# Values of volume per atom and lattice parameter c in crystals of space group C2/m that contain oxygen

For 8 crystals of space group C2/m that contain oxygen I have put together the volume per atom and lattice parameter c below. None of these numbers are measured. They come from PBE+D3(BJ) calculations run in Quantum ESPRESSO 7.5.

```
crystal	volume per atom (Å³)	c (Å)
BaBiO3	16.763	6.2355
HgBiO2	19.377	6.5851
LiO8	10.448	4.2125
MgCdH4O4	9.017	5.8851
LiPH2O2	12.063	6.2150
Hg6Si2O7	17.258	6.1397
MgZnH4O4	8.031	5.5211
CaMgH4O4	9.315	5.8827
```

- The volume per atom ranges from 8.031 Å³ for MgZnH4O4 up to 19.377 Å³ for HgBiO2.
- The lattice parameter c and the volume per atom mostly move together in this table, with a larger lattice parameter c usually meaning a larger volume per atom.
- An example that does not fit is MgCdH4O4, whose lattice parameter c of 5.8851 Å is larger than the 4.2125 Å of LiO8, while its volume per atom, at 9.017 Å³, is smaller than the 10.448 Å³ of LiO8.
- Averaged over the 3 crystals that contain magnesium, the volume per atom is 8.788 Å³. For the remaining crystals the mean is 15.182 Å³.
- The lattice parameter c is almost identical for LiPH2O2 and Hg6Si2O7, at 6.2150 Å and 6.1397 Å. Their volume per atom is not: 12.063 Å³ for LiPH2O2 and 17.258 Å³ for Hg6Si2O7.

Calculations of this sort don't establish that each crystal can be made, and some of them exist only on paper.